Calculated with r2SCAN in VASP, the lattice parameter a, minimum optical phonon frequency and density of 6 crystals of space group P-43m that contain selenium are collected in the table below.

```
crystal   a (Å)  min. optical phonon at Γ (cm⁻¹)  density (g/cm³)
Cu3PSe4    5.48                            49.89             5.44
Cu3AsSe4   5.56                            69.69             5.62
Cd4Se3S    6.07                            43.45             5.33
Hg4Se3S    6.13                            11.66             7.73
CdHg3Se4   6.18                            12.36             7.25
Cd4Te3Se   6.45                            36.16             5.63
```

The highest density in the table belongs to Hg4Se3S (7.73 g/cm³), the lowest to Cd4Se3S (5.33 g/cm³). By and large, minimum optical phonon frequency decreases as density increases across these crystals. One exception: Cu3AsSe4 has the higher density (5.62 g/cm³ against 5.33 g/cm³ for Cd4Se3S), yet its minimum optical phonon frequency (69.69 cm⁻¹) is higher than that of Cd4Se3S (43.45 cm⁻¹).